### Table of maximum atomic spin moment and degree of spin polarisation near the Fermi level for crystals that contain iron

The following table gives the maximum atomic spin moment and degree of spin polarisation near the Fermi level of 11 crystals that contain iron. The values are results of WC calculations carried out in SIESTA 5.4.2. Before these calculations, all structures were relaxed with PBEsol.

| crystal | structure | max. spin moment of an atom (μB) | degree of spin polarisation (%) |
|---|---|---|---|
| Fe3Pt2Re3 | Amm2 | 1.83 | 32 |
| FeCu | R-3m | 2.43 | 48 |
| Fe2CoNi2 | I4mm | 2.47 | 52 |
| FeNi | R-3m | 2.64 | 64 |
| YInFe2O6 | R32 | 2.67 | 69 |
| Fe3Co2Ni | P4/mmm | 2.74 | 72 |
| Fe3Pd | Immm | 2.77 | 63 |
| FeRhGe | P-62m | 2.83 | 65 |
| FePt | R-3m | 2.88 | 53 |
| FePd | R-3m | 2.93 | 68 |
| La2AlFeO6 | Fm-3m | 3.20 | 15 |

No crystal in the table exceeds La2AlFeO6 in maximum atomic spin moment (3.20 μB), and none falls below Fe3Pt2Re3 (1.83 μB). The maximum atomic spin moment and the degree of spin polarisation near the Fermi level show no evident connection here.